### Calculated distance to the site's neighbours and change in volume per atom for point defects in crystals that contain oxygen

We calculated distance to the site's neighbours and change in volume per atom for 10 point defects in crystals that contain oxygen with r2SCAN+rVV10, using the unnamed code. The table gives the results.

| crystal | crystal structure | defect | mean distance to neighbours (Å) | change in volume (%) |
|---|---|---|---|---|
| Ba2ZrO4 | I4/mmm | As-doped, cell of 35 atoms | 2.569 | 5.63 |
| Bi2SeO2 | I4/mmm | Pd-doped, cell of 25 atoms | 2.532 | 3.05 |
| SrBi2O4 | C2/m | 12.5% S | 2.499 | 12.82 |
| MgBi2O6 | P4_2/mnm | Cl-doped, cell of 36 atoms | 2.474 | 4.25 |
| NiO | rock salt | 3.7% Au | 2.291 | 1.51 |
| Ca2VO3 | C2/m | Ti-doped, cell of 48 atoms | 2.208 | 0.18 |
| LaGaO3 | R-3c | Sn-doped, cell of 40 atoms | 2.098 | 3.41 |
| SnO | P4/nmm | Ge-doped, cell of 32 atoms | 2.069 | -1.11 |
| Ta2O5 | Pmmn | 6.25% Al | 1.907 | -0.98 |
| LiNbO3 | R3c | 12.5% Si | 1.810 | -0.43 |

Where the change in volume per atom is larger, the distance to the site's neighbours is mostly larger as well. Against this tendency, Cl-doped MgBi2O6 has a larger change in volume per atom than Pd-doped Bi2SeO2 (4.25 % against 3.05 %) and still a smaller distance to the site's neighbours (2.474 Å against 2.532 Å). The distance to the site's neighbours is largest for As-doped Ba2ZrO4, at 2.569 Å, and smallest for LiNbO3 with 12.5% Si, at 1.810 Å.